# Crystals that contain arsenic: calculated minimum direct gaps

For 11 crystals that contain arsenic, the minimum direct gaps were calculated with SCAN using VASP, and the results are given below. A prior relaxation with PBEsol provided the crystal structures for these calculations. Values of mean atomic mass follow from each formula and are not outputs of the calculations.

<table>
<tr><th>crystal</th><th>mean atomic mass (u)</th><th>minimum direct gap (eV)</th></tr>
<tr><td>BaAgAs (P6_3/mmc)</td><td>106.71</td><td>0.2</td></tr>
<tr><td>AlInSbAs (Pmm2)</td><td>84.62</td><td>0.4</td></tr>
<tr><td>In2AsP (P-4m2)</td><td>83.88</td><td>0.5</td></tr>
<tr><td>Ga5InAs6 (P3m1)</td><td>76.08</td><td>0.2</td></tr>
<tr><td>AlGa2InAs4 (Pm)</td><td>72.62</td><td>0.8</td></tr>
<tr><td>Al4Sb3As (R3m)</td><td>68.52</td><td>0.7</td></tr>
<tr><td>Al3In2As3P2 (R3m)</td><td>59.73</td><td>1.3</td></tr>
<tr><td>Al3In2As2P3 (R3m)</td><td>55.34</td><td>1.9</td></tr>
<tr><td>Al3GaAsP3 (R3m)</td><td>39.81</td><td>2.1</td></tr>
<tr><td>CaAsO3 (Fm-3m)</td><td>32.60</td><td>1.9</td></tr>
<tr><td>B3AsN2 (I-4m2)</td><td>22.56</td><td>1.2</td></tr>
</table>

A mean minimum direct gap of 1.4 eV holds for the 4 crystals that contain phosphorus, and a mean of 0.8 eV for all others. In this table, the minimum direct gap tends to fall as the mean atomic mass rises. Al3In2As2P3 has a higher mean atomic mass than B3AsN2 (55.34 u against 22.56 u), yet its minimum direct gap is larger: 1.9 eV against 1.2 eV.